### Films that contain oxygen with their calculated minimum direct gap and ionisation energy

For each of 15 films that contain oxygen, the table shows the minimum direct gap and ionisation energy. These figures were computed with HSE06@PBE, using GPAW. The crystal structures were relaxed beforehand with PBE.

| crystal | crystal structure | film | minimum direct gap (eV) | ionisation energy (eV) |
|---|---|---|---|---|
| LiTaO3(11-20) | R-3 | 7.9 Å | 6.002 | 8.171 |
| HfO2(100) | P4_2/mnm | 7.3 Å | 5.711 | 8.816 |
| SiO2(110) | I-4 | 18.8 Å | 5.630 | 9.504 |
| ZrO2(100) | Pca2_1 | 8.0 Å | 5.595 | 8.367 |
| TaAlO4(110) | I4_1md | 6.9 Å | 5.355 | 9.227 |
| Al2O3(010) | Pnnm | 14.6 Å | 4.944 | 8.813 |
| MgO(110) | zinc blende | 9.8 Å | 4.618 | 6.906 |
| Y2O3(11-20) | P-3m1 | 3.7 Å | 4.533 | 5.820 |
| LaLuO3(11-20) | P3m1 | 5.6 Å | 4.446 | 5.427 |
| Zr2SiSnO8(100) | I-4m2 | 3.4 Å | 4.309 | 7.864 |
| Ga2O3(10-11) | R-3c | 4.2 Å | 3.943 | 8.442 |
| HfSnO4(001) | P2/c | 10.6 Å | 3.866 | 7.273 |
| AlInO3(010) | Cc | 6.1 Å | 3.624 | 7.691 |
| BaSrO2(11-20) | – | 8 Å, Ba at the surface | 3.084 | 4.099 |
| Sr2SO(11-20) | R-3m | 5.9 Å | 2.527 | 4.659 |

As a rule here, the ionisation energy is higher in crystals whose minimum direct gap is larger. Not every crystal fits. LiTaO3(11-20) has the larger minimum direct gap (6.002 eV, against 5.355 eV for TaAlO4(110)) but the lower ionisation energy (8.171 eV, against 9.227 eV). The minimum direct gap is largest for LiTaO3(11-20), at 6.002 eV, and smallest for Sr2SO(11-20), at 2.527 eV.